## The maximum gap near the Fermi level, distance to the site's neighbours and change in volume per atom of point defects in crystals that contain sulfur from calculation

The table that follows gives calculated values of maximum gap near the Fermi level, distance to the site's neighbours and change in volume per atom for 10 point defects in crystals that contain sulfur. All calculations were run in VASP with PBEsol.

```json
[
  {"crystal": "PtS", "crystal structure": "P4_2/mmc", "defect": "Fe-doped, cell of 32 atoms", "max. gap near the Fermi level (eV)": 0.223, "mean distance to neighbours (Å)": 2.2466, "change in volume (%)": -0.541},
  {"crystal": "ZnS", "crystal structure": "zinc blende", "defect": "25% Br", "max. gap near the Fermi level (eV)": 0.341, "mean distance to neighbours (Å)": 2.8842, "change in volume (%)": 10.859},
  {"crystal": "Pb5Se4S", "crystal structure": "R-3m", "defect": "Al-doped, cell of 30 atoms", "max. gap near the Fermi level (eV)": 0.470, "mean distance to neighbours (Å)": 2.6547, "change in volume (%)": -2.392},
  {"crystal": "Zn3Te2S", "crystal structure": "P3m1", "defect": "16.7% Sb", "max. gap near the Fermi level (eV)": 0.515, "mean distance to neighbours (Å)": 2.5760, "change in volume (%)": 1.492},
  {"crystal": "ZnHgS2", "crystal structure": "P3m1", "defect": "25% Ga", "max. gap near the Fermi level (eV)": 0.541, "mean distance to neighbours (Å)": 2.3572, "change in volume (%)": -1.239},
  {"crystal": "MgHgS2", "crystal structure": "R3m", "defect": "7.14% N, +1.5% biaxial strain in the (0001) plane", "max. gap near the Fermi level (eV)": 0.683, "mean distance to neighbours (Å)": 2.0871, "change in volume (%)": -1.815},
  {"crystal": "YTlS2", "crystal structure": "R-3m", "defect": "14.3% Sn", "max. gap near the Fermi level (eV)": 1.002, "mean distance to neighbours (Å)": 2.7079, "change in volume (%)": -0.336},
  {"crystal": "Ba3SeS2", "crystal structure": "P-6m2", "defect": "16.7% La", "max. gap near the Fermi level (eV)": 1.332, "mean distance to neighbours (Å)": 3.0081, "change in volume (%)": -4.384},
  {"crystal": "TaCu3S4", "crystal structure": "P-43m", "defect": "8.33% Zn", "max. gap near the Fermi level (eV)": 1.768, "mean distance to neighbours (Å)": 2.3958, "change in volume (%)": 0.273},
  {"crystal": "K3Na3B2S6", "crystal structure": "P-1", "defect": "Se-doped, cell of 28 atoms", "max. gap near the Fermi level (eV)": 2.500, "mean distance to neighbours (Å)": 1.9973, "change in volume (%)": 2.167}
]
```

No clear relation between distance to the site's neighbours and maximum gap near the Fermi level emerges from this table. A close match in distance to the site's neighbours does not guarantee a similar maximum gap near the Fermi level. For ZnHgS2 with 25% Ga and TaCu3S4 with 8.33% Zn, the distance to the site's neighbours is 2.3572 Å and 2.3958 Å, whereas the maximum gap near the Fermi level is 0.541 eV and 1.768 eV. Of the crystals listed, Ba3SeS2 with 16.7% La has the largest distance to the site's neighbours, at 3.0081 Å, and Se-doped K3Na3B2S6 the smallest, at 1.9973 Å.